# Band gap and interlayer binding energy of sheets that contain molybdenum

The table below contains 6 sheets that contain molybdenum. For each of them it gives the band gap and interlayer binding energy, which were calculated with PBE+D3(BJ) using VASP.

| crystal | form | band gap (eV) | binding energy of the two layers (J/m²) |
|---|---|---|---|
| MoTeS | parallel, Te over Mo | 0.0 | 0.545 |
| MoSeS | parallel, Se over a hollow | 0.9 | 0.530 |
| MoTeSe | turned 180°, Te over Se | 0.8 | 0.371 |
| MoSe2 | parallel, Se over Se | 1.4 | 0.349 |
| MoTe2 | parallel, Te over Te | 1.0 | 0.347 |
| MoS2 | parallel, S over S | 1.6 | 0.332 |

Of all crystals in the table, MoTeS has the highest interlayer binding energy (0.545 J/m²) and MoS2 the lowest (0.332 J/m²). In most cases, a crystal whose band gap is larger has an interlayer binding energy that is lower, although there are exceptions. Compare MoSeS with MoTeSe. Although MoSeS has the larger band gap (0.9 eV, against 0.8 eV for MoTeSe), its interlayer binding energy of 0.530 J/m² is higher than the 0.371 J/m² of MoTeSe. If the table is split into the 3 crystals that contain sulfur and the rest, the mean interlayer binding energy is 0.469 J/m² for the first group and 0.356 J/m² for the second.